## Calculated mean nearest-neighbour distance and density of crystals of space group Pmm2 that contain phosphorus

Calculations with PET-MAD-S 1.6 in UPET 0.3.1 gave the mean nearest-neighbour distance and density of 17 crystals of space group Pmm2 that contain phosphorus, which are listed in the table. The mean atomic masses were derived from the formulas alone.

| crystal | mean atomic mass (u) | mean nearest-neighbour distance (Å) | density (g/cm³) |
|---|---|---|---|
| Al4As3P | 45.5 | 2.42 | 3.4 |
| Ca3SbP | 54.6 | 2.92 | 2.6 |
| InBAsP | 57.9 | 2.20 | 5.1 |
| Cu3AsP | 59.3 | 2.31 | 6.1 |
| AlGa3As3P | 61.5 | 2.43 | 4.6 |
| AlInAsP | 61.9 | 2.49 | 4.2 |
| Ga4As3P | 66.8 | 2.41 | 5.0 |
| Al2In2As3P | 67.4 | 2.48 | 4.5 |
| Zn3SbP | 69.8 | 2.51 | 5.5 |
| Ga2InSbAsP | 80.3 | 2.48 | 5.2 |
| TaNb3As2P2 | 83.9 | 2.57 | 8.3 |
| TaReMo2P4 | 85.4 | 2.45 | 9.7 |
| TaRuP2 | 86.0 | 2.46 | 9.8 |
| GaIn3BiP3 | 89.5 | 2.53 | 5.6 |
| Cd3SbP | 98.0 | 2.74 | 6.0 |
| In4Sb3P | 106.9 | 2.70 | 5.5 |
| Hg3SbP | 150.9 | 2.71 | 9.1 |

Where the density was higher, the mean atomic mass was usually higher too. Cu3AsP and Ga2InSbAsP went against this tendency. Cu3AsP had the higher density (6.1 g/cm³ against 5.2 g/cm³), yet its mean atomic mass (59.3 u) was lower than that of Ga2InSbAsP (80.3 u). Ga2InSbAsP was less dense than Cu3AsP even though its atoms were heavier. The reason was that they took up more room, with a volume per atom of 25.5 Å³ against 16.0 Å³. Density is the mean atomic mass divided by the volume per atom, so the extra room more than offset the heavier atoms.